### Worked example: transverse speed of sound, volume per atom and maximum zone-centre phonon frequency without LO shift of crystals that contain tellurium

Here 18 crystals that contain tellurium are compared by their transverse speed of sound, volume per atom and maximum zone-centre phonon frequency without LO shift, each value calculated with PBE as implemented in VASP 6.6.1.

| crystal | structure | transverse speed of sound (km/s) | volume per atom (Å³) | max. phonon at Γ, no LO shift (cm⁻¹) |
|---|---|---|---|---|
| MoTeO6 | P4mm | 4.68 | 14.012 | 923.07 |
| Zn5TeC2 | P-62m | 2.31 | 17.088 | 768.97 |
| Zn2TeSe | P-4m2 | 2.15 | 26.488 | 183.75 |
| ZnTe | P6_422 | 2.07 | 26.667 | 183.99 |
| SrHfSb2Te2 | P4mm | 1.92 | 28.897 | 140.18 |
| Mg2ZnTe2S | P3m1 | 1.87 | 29.218 | 355.36 |
| Sn2TeS | P4/mmm | 2.19 | 29.324 | 99.48 |
| Sn2TeSe | R-3m | 2.15 | 30.223 | 121.78 |
| MgTe | P6_422 | 1.80 | 30.435 | 286.33 |
| Zn3HgTe4 | P3m1 | 1.75 | 31.281 | 181.68 |
| ScTlTe2 | R-3m | 1.75 | 32.166 | 220.80 |
| Cd2TeSe | P-4m2 | 1.61 | 32.936 | 155.12 |
| Te5Se | P2 | 1.48 | 33.951 | 162.66 |
| SrLi3ScTe4 | P-43m | 1.37 | 34.494 | 322.69 |
| Hg4Te3Se | P-43m | 1.29 | 35.322 | 136.22 |
| Hg4Te3Se | P3m1 | 1.29 | 35.402 | 147.60 |
| CdTe | zinc blende | 1.54 | 36.251 | 131.27 |
| CsKTe3 | Cmc2_1 | 1.19 | 43.535 | 147.34 |

Reading down the column, MoTeO6 has the highest transverse speed of sound, 4.68 km/s, and CsKTe3 the lowest, 1.19 km/s. If the rows are compared pairwise, the one with the larger volume per atom usually has the lower transverse speed of sound. Compare Sn2TeS with ZnTe. With 29.324 Å³ against 26.667 Å³, Sn2TeS has the larger volume per atom, and still its transverse speed of sound is higher: 2.19 km/s against 2.07 km/s.